This table holds the density of states near the Fermi level, density and volume per atom for 9 crystals that contain lead. None of it is measured: the numbers were computed with rev-vdW-DF2, using VASP. No calculation is needed for the mean atomic mass: it follows from the chemical formula. Calculations of this kind do not tell us whether all of these crystals can be made, and some of them exist only on paper.

| crystal | DOS within 0.2 eV of the Fermi level (states/eV per atom) | density (g/cm³) | mean atomic mass (u) | volume per atom (Å³) |
|---|---|---|---|---|
| GeSn2Pb3 (P3m1) | 0.2 | 6.93 | 155.3 | 37.2 |
| InPbSe (R-3m) | 0.4 | 6.64 | 133.7 | 33.4 |
| SiSn2Pb (R3m) | 0.2 | 5.89 | 118.2 | 33.3 |
| AlPbTe3 (P-31m) | 0.7 | 6.44 | 123.4 | 31.8 |
| GeSnPbTe4 (R3m) | 0.6 | 6.92 | 129.8 | 31.2 |
| ZrGe2PbTe5 (P3m1) | 0.2 | 6.58 | 120.2 | 30.3 |
| CdPbAsCl (P3m1) | 0.2 | 6.50 | 107.5 | 27.5 |
| VPbAsN (P3m1) | 0.5 | 7.68 | 86.8 | 18.8 |
| CdCu2PbO4 (P4mm) | 0.3 | 7.24 | 63.8 | 14.6 |

If we take only the 3 crystals that contain tellurium, the density of states near the Fermi level averages 0.5 states/eV per atom. Over the remaining crystals it averages 0.3 states/eV per atom. In this table, the density of states near the Fermi level and the density show no clear relation to each other.